The following values of change in volume per atom and distance to the site's neighbours were computed for 16 nitrogen-doped crystals. All calculations were performed with PBEsol in VASP.

```
crystal,crystal structure,defect,change in volume (%),mean distance to neighbours (Å)
BiSbO4,Cmmm,"N-doped, cell of 24 atoms",-0.523,2.01
AgGaS2,I-42d,"N-doped, cell of 32 atoms",-3.266,2.03
Si5SnC6,P3m1,"N-doped, cell of 48 atoms",-0.398,1.95
SnSiO4,C222_1,"N-doped, cell of 24 atoms",-4.462,1.76
CoPdSO,R3m,"N-doped, cell of 28 atoms",-0.367,1.91
AlGaO3,R32,"N-doped, cell of 40 atoms",0.549,1.98
Mg6ZnCdO8,P4/mmm,"N-doped, cell of 32 atoms",0.232,2.15
ReMoTe2S2,Imm2,"N-doped, cell of 24 atoms",-0.609,1.98
ZrTa5C6,P-3m1,"N-doped, cell of 48 atoms",-0.226,2.27
MgZnO2,Pmmn,"N-doped, −2% biaxial strain in the (010) plane, cell of 32 atoms",-0.059,2.08
InSb,zinc blende,"N-doped, cell of 32 atoms",-4.881,2.24
ZrGaH3,Cmcm,"N-doped, cell of 30 atoms",5.354,2.26
Li2AlFeO4,Pmn2_1,"N-doped, cell of 32 atoms",-0.245,1.92
GaIn4As5,R3m,"N-doped, cell of 30 atoms",-3.926,2.23
WO3,ReO3 type,"N-doped, cell of 32 atoms",0.558,1.92
GaAs,zinc blende,"N-doped, cell of 32 atoms",-4.005,2.04
```

For the crystals listed here, the change in volume per atom cannot be predicted from the distance to the site's neighbours in any clear way. Averaged over the 8 crystals that contain oxygen, the distance to the site's neighbours comes to 1.97 Å, against 2.12 Å for the crystals that do not.